The table lists the calculated electron affinity, ionisation energy and minimum direct gap of 14 sheets that contain selenium, obtained at the PBE level with VASP. Before these calculations, the crystal structures had been relaxed with PBEsol.

| crystal | electron affinity (eV) | ionisation energy (eV) | minimum direct gap (eV) |
|---|---|---|---|
| MoSe2 | 3.7 | 5.29 | 1.6 |
| Sn2SeS | 3.2 | 4.25 | 1.1 |
| Bi2Sb2Te2SeS3 | 4.7 | 5.84 | 1.3 |
| ZrTiSnSe6 | 5.3 | 5.54 | 0.5 |
| Zr2Se3S | 5.5 | 6.38 | 1.0 |
| SrSbSe2Cl | 5.0 | 5.36 | 0.4 |
| GeSnSe4 | 5.4 | 5.70 | 0.4 |
| Mo3Se2S4 | 3.9 | 5.65 | 1.7 |
| W2MoSe6 | 3.5 | 5.14 | 1.6 |
| W3Se2S4 | 3.6 | 5.42 | 1.9 |
| Zr3Se4S2 | 5.2 | 5.74 | 1.3 |
| NbSeSI2 | 3.8 | 5.13 | 1.4 |
| TiSeS | 5.7 | 6.16 | 0.8 |
| NbSeSBr2 | 3.7 | 5.20 | 1.5 |

- For the 3 crystals that contain tin, the average minimum direct gap was 0.7 eV. The remaining crystals averaged 1.3 eV.
- Broadly, the crystals with the larger minimum direct gaps were those with the smaller electron affinities.
- A counterexample came from Mo3Se2S4 and Sn2SeS: with 1.7 eV the minimum direct gap of Mo3Se2S4 was larger than the 1.1 eV of Sn2SeS, but its electron affinity of 3.9 eV was larger than 3.2 eV.
- The comparison of Zr2Se3S with SrSbSe2Cl turned up a further case. The minimum direct gap of Zr2Se3S was larger (1.0 eV versus 0.4 eV), and yet the electron affinity of Zr2Se3S was larger (5.5 eV versus 5.0 eV).